Table of bulk modulus and density for crystals that contain lutetium

For 20 crystals that contain lutetium, the bulk modulus and density given below were calculated with SevenNet-0 using SevenNet.

```
crystal	structure	bulk modulus (GPa)	density (g/cm³)
LuSc3Al2Ga2O12	R3	169.2	5.41
LuSc2AlO6	P-6m2	166.2	5.31
Ca2LuRuO6	C2/m	145.3	5.81
Lu3InO6	Pm	145.2	8.65
LuGa2Ni2C	I4/mmm	132.5	8.44
LuGaO3	C2/m	132.5	7.38
LaLuY2O6	P3m1	132.4	6.86
Lu3ZrS4	Pm-3m	121.6	8.13
Lu2HfSiO7	Cm	119.7	7.11
LuTaS4	P-4m2	111.2	6.70
LuNiAg2O4	C2/m	102.0	7.58
LuMn2AlAs	I4mm	92.0	7.91
LuVGe4	F222	88.6	8.26
LuTaSe4	P-4m2	76.7	7.98
Lu3PbS4	Pm-3m	70.6	8.30
Lu4PClO4	C2/m	68.4	8.33
Lu5Sc3Te	P-62m	56.7	7.79
BaLuAl4Ge4	P2/m	56.1	5.14
Lu2VAsS8	I-4m2	40.6	4.22
CsLuC2O6	C2/c	38.0	4.43
```

The density ranges from 4.22 g/cm³ for Lu2VAsS8 to 8.65 g/cm³ for Lu3InO6. In these crystals, the bulk modulus and the density do not appear to be related in any clear way.